The density and mean nearest-neighbour distance of crystals of three elements

This table gives calculated values of the density and mean nearest-neighbour distance for 12 crystals of three elements. The calculations were carried out with PBE in CP2K. The mean atomic mass is derived from the composition given by the formula, not from any calculation.

```
crystal           structure  density (g/cm³)  mean atomic mass (u)  mean nearest-neighbour distance (Å)
ScAl3O6                  Cm            3.576                    22                                 1.91
FeCuB8                 C2/m            4.316                    21                                 1.76
LuAlP2                 P3m1            4.374                    66                                 2.45
TiZnO3     cubic perovskite            4.724                    32                                 2.08
Ti2CN                  C2/m            5.131                    30                                 2.13
Zn4PbS5              I4/mmm            5.453                    63                                 2.48
ZrNbSi2                Immm            5.823                    60                                 2.66
Sc2BiP                 R-3m            6.034                    82                                 2.75
Ge2Bi2Te5                Cm            6.460                   133                                 2.89
La4C2N5                C2/m            6.613                    59                                 1.93
MgPtSe2                C2/m            7.201                    94                                 2.58
YTaO4                  C2/c            7.425                    56                                 1.96
```

In general, the mean atomic mass is higher where the mean nearest-neighbour distance is larger, with some exceptions. A case that does not fit is that of Ti2CN and La4C2N5. The mean nearest-neighbour distance is 2.13 Å for Ti2CN and 1.93 Å for La4C2N5, and the mean atomic mass is 30 u and 59 u, so the crystal with the larger mean nearest-neighbour distance here has the lower mean atomic mass.